Let's start with the table. It holds the outward shift of the neighbours and maximum shift of a host atom of 7 point defects in crystals that contain zinc, all computed with PBE+D3 in SIESTA 5.4.2.

```
crystal   crystal structure                                                                                      defect  mean outward shift of neighbours (Å)  max. shift of a host atom (Å)
Zn2PBr                  R3m                                                          P-on-Br antisite, cell of 28 atoms                                -0.377                           0.50
Zn3HgTe4               P3m1                                           Te-on-Zn antisite (site 1 of 3), cell of 32 atoms                                 0.253                           0.41
MgZn2O3              P6_3mc                                                  Zn vacancy (site 1 of 2), cell of 35 atoms                                 0.205                           0.34
MgZn3O4                P3m1                                                   O vacancy (site 3 of 4), cell of 31 atoms                                -0.087                           0.31
ZnO                wurtzite                                                                 O vacancy, cell of 35 atoms                                -0.255                           0.30
MgZnF4                 Cmmm  F vacancy (next to 1 Mg and 2 Zn), −2% biaxial strain in the (001) plane, cell of 23 atoms                                -0.093                           0.17
ZnCdHgS3               P3m1                                                         Cd-on-Hg antisite, cell of 24 atoms                                -0.023                           0.03
```

If you look for a relation between the maximum shift of a host atom and the outward shift of the neighbours here, you won't find a clear one. If you scan the maximum shift of a host atom column, the top value belongs to the P-on-Br antisite in Zn2PBr with 0.50 Å and the bottom value to the Cd-on-Hg antisite in ZnCdHgS3 with 0.03 Å.